**Computed net spin moment per atom, density and mean nearest-neighbour distance for crystals that contain nickel**

For 9 crystals that contain nickel, the table lists net spin moment per atom, density and mean nearest-neighbour distance. These are calculated values, obtained with PBEsol in the unnamed code.

<table>
<tr><th>crystal</th><th>structure</th><th>net moment per atom (μB)</th><th>density (g/cm³)</th><th>mean nearest-neighbour distance (Å)</th></tr>
<tr><td>Fe5CoNi2</td><td>Cmm2</td><td>1.8</td><td>8.7</td><td>2.407</td></tr>
<tr><td>MnFe3CoNi3</td><td>Amm2</td><td>1.9</td><td>8.5</td><td>2.421</td></tr>
<tr><td>Fe4Co3Ni</td><td>Im-3m</td><td>2.1</td><td>8.7</td><td>2.425</td></tr>
<tr><td>MnNi2P</td><td>Heusler</td><td>1.0</td><td>7.7</td><td>2.426</td></tr>
<tr><td>MnFe2Co3Ni6</td><td>Pmm2</td><td>1.4</td><td>9.0</td><td>2.447</td></tr>
<tr><td>FeNi</td><td>Fmmm</td><td>1.6</td><td>8.8</td><td>2.448</td></tr>
<tr><td>Ni3Pd</td><td>Cmmm</td><td>0.6</td><td>10.1</td><td>2.533</td></tr>
<tr><td>NiCu4Ag3</td><td>Cm</td><td>0.0</td><td>9.9</td><td>2.552</td></tr>
<tr><td>Ni2Rh7</td><td>P-31m</td><td>0.0</td><td>12.0</td><td>2.599</td></tr>
</table>

The density ranges from 7.7 g/cm³ for MnNi2P up to 12.0 g/cm³ for Ni2Rh7. Broadly, the higher the density, the larger the mean nearest-neighbour distance, though the rule is not strict. Fe5CoNi2 goes against this: its density is higher than that of MnNi2P (8.7 g/cm³ against 7.7 g/cm³), yet its mean nearest-neighbour distance is smaller (2.407 Å against 2.426 Å).